### Computed transverse speed of sound and elastic constant C11 for crystals of space group R3m that contain selenium

The table lists the calculated transverse speed of sound and elastic constant C11 of 13 crystals of space group R3m that contain selenium, obtained at the MACE-MPA-0+D3(BJ) level with MACE.

```
crystal       transverse speed of sound (km/s)  C11 (GPa)
Hg4Te3Se                                  1.27       62.6
NbAu3Te3Se                                1.30       53.0
NbAg3Te3Se                                1.42       43.5
ZnHgTeSe                                  1.44       66.9
ZnCd4TeSe4                                1.49       64.7
ZnHgSe2                                   1.50       76.9
SbAsTe2Se                                 1.58       73.5
Zn2Cd2TeSe3                               1.62       70.0
NbCu3Te3Se                                1.92       70.3
Mg2Pb3SeS4                                2.14       89.3
MgZnSe2                                   2.21       91.1
Zn2Be3Cd2Se7                              2.22       98.5
ZnAl4As4Se                                2.90      137.5
```

The highest elastic constant C11 belonged to ZnAl4As4Se (137.5 GPa), the lowest to NbAg3Te3Se (43.5 GPa). Broadly, the crystals with the higher transverse speeds of sound were also those with the higher elastic constants C11. The tendency did not hold for NbAg3Te3Se and Hg4Te3Se. Although NbAg3Te3Se had the higher transverse speed of sound, 1.42 km/s against 1.27 km/s, its elastic constant C11 was lower (43.5 GPa against 62.6 GPa). The comparison of Zn2Cd2TeSe3 with ZnHgSe2 turned up a further case. The transverse speed of sound of Zn2Cd2TeSe3 was higher (1.62 km/s versus 1.50 km/s), and yet the elastic constant C11 of Zn2Cd2TeSe3 was lower (70.0 GPa versus 76.9 GPa). Among the 8 crystals that contain tellurium, the elastic constant C11 averaged 63.1 GPa, against 98.7 GPa among the rest.